## Summary: effective electron mass and minimum direct gap of crystals that contain arsenic

I calculated the effective electron mass and minimum direct gap of 6 crystals that contain arsenic with r2SCAN+D3(BJ), using VASP 6.6.1, and the values are collected below. Before these calculations, the structures were relaxed with PBEsol. Only the mean atomic mass is not a calculated quantity here, since it follows from the formula.

```
crystal      structure  electron mass (mₑ)  minimum direct gap (eV)  mean atomic mass (u)
Mg4AsNCl2        I-4m2                0.25                     2.04                    32
Al3Sb2As         I-4m2                0.20                     1.33                    67
AlGa4As5           I-4                0.07                     1.29                    68
Al2Ga2InAs5      I-4m2                0.09                     1.12                    68
Al2GaSb2As        Imm2                0.17                     0.98                    74
Mg5ZnBiAsP2       Amm2                0.37                     0.73                    53
```

Mg5ZnBiAsP2 has the largest effective electron mass in the table (0.37 mₑ), and AlGa4As5 has the smallest effective electron mass (0.07 mₑ). As a tendency, the crystals whose effective electron mass is larger have a lower mean atomic mass. Compared with AlGa4As5, Al2GaSb2As has a larger effective electron mass (0.17 mₑ against 0.07 mₑ) and still a mean atomic mass that is higher (74 u against 68 u). Split by whether they contain gallium, the crystals give mean effective electron masses of 0.11 mₑ (the 3 that do) and 0.27 mₑ (the rest).